## Table of defect formation energy and outward shift of the neighbours for point defects in crystals that contain silicon

This table covers 13 point defects in crystals that contain silicon. For each of them it gives the defect formation energy and outward shift of the neighbours. The values come from PET-OMat-S calculations run in UPET.

```
crystal,crystal structure,defect,defect formation energy (eV),mean outward shift of neighbours (Å)
CoNi3Si8,Pmmm,"Co-on-Si antisite (next to 4 Ni), cell of 24 atoms",0.3,0.193
Si2GeSnC2,P3m1,"Sn vacancy, cell of 23 atoms",3.5,0.116
MgZnSiGeO6,R3,"Ge-on-Mg antisite, cell of 40 atoms",5.1,0.109
Si5Ge2C3,Imm2,"Ge-on-Si antisite (site 3 of 3), cell of 30 atoms",0.6,0.065
CoIrSi2,P2_1,"Si-on-Co antisite, cell of 32 atoms",3.5,0.035
LaMn2Si2,I4/mmm,"Si vacancy, cell of 24 atoms",3.2,-0.029
Si2GeN4,P2_1/m,"N vacancy (site 4 of 4), cell of 27 atoms",4.0,-0.043
Ni4Si3Ge,Pm,"Si-on-Ge antisite, cell of 32 atoms",-0.4,-0.051
TiPtSi2,Pm,"Pt vacancy (next to 2 Pt, 6 Si and 2 Ti), cell of 31 atoms",2.8,-0.066
Si3Ge,Amm2,"Si vacancy (next to 4 Si), +0.75% biaxial strain in the (11-20) plane, cell of 31 atoms",3.4,-0.071
Si2GeSn,P3m1,"Si vacancy (next to 1 Ge and 3 Sn), cell of 35 atoms",1.3,-0.298
Si4Ge3Sn3,R3m,"Sn vacancy (next to 4 Ge), cell of 29 atoms",1.5,-0.546
Si6Ge7Sn,R3m,"Ge vacancy (site 7 of 7), cell of 41 atoms",2.8,-0.626
```

The highest defect formation energy in the table belongs to the Ge-on-Mg antisite in MgZnSiGeO6, with 5.1 eV. The lowest belongs to the Si-on-Ge antisite in Ni4Si3Ge, with −0.4 eV. A crystal's outward shift of the neighbours gives no clear hint of its defect formation energy in this set. The defect energies assume neutral defects. Atoms added or removed are exchanged with the pure elements.